**Crystals that contain sulfur: mean nearest-neighbour distance, band gap and effective hole mass**

The table below lists the mean nearest-neighbour distance, band gap and effective hole mass of 10 crystals that contain sulfur, all calculated with r2SCAN+rVV10 in the unnamed plane-wave code.

```
crystal,structure,mean nearest-neighbour distance (Å),band gap (eV),hole mass (mₑ)
Bi4Sb2Te8S,C2/m,3.028,0.4,0.2
PbS,Cmcm,2.682,1.3,0.2
PtSnSe2S2,C2/m,2.477,0.5,0.4
GaInSeS,P-6m2,2.494,1.1,0.5
Sc4Te2Se3S,Cm,2.714,0.5,0.5
La2BeSb2S,P-6m2,2.699,0.4,0.5
Pb2SO,Pmc2_1,2.446,1.2,0.7
SiS2,P2_1/c,2.131,3.4,1.4
Sn4SeS7,P3m1,2.583,1.6,1.5
SiPS3,Pc,2.087,1.8,1.7
```

Of the crystals listed, Bi4Sb2Te8S has the largest mean nearest-neighbour distance, at 3.028 Å, whilst SiPS3 has the smallest, at 2.087 Å. Where the band gap is larger, the mean nearest-neighbour distance is mostly smaller, though not in every case. It does not hold for PbS against PtSnSe2S2: band gap 1.3 eV against 0.5 eV, but mean nearest-neighbour distance 2.682 Å against 2.477 Å, so the mean nearest-neighbour distance of PbS is larger. A further case: Sn4SeS7 has a larger band gap than Pb2SO (1.6 eV as opposed to 1.2 eV), and yet the mean nearest-neighbour distance of Sn4SeS7, 2.583 Å, is larger than that of Pb2SO, 2.446 Å.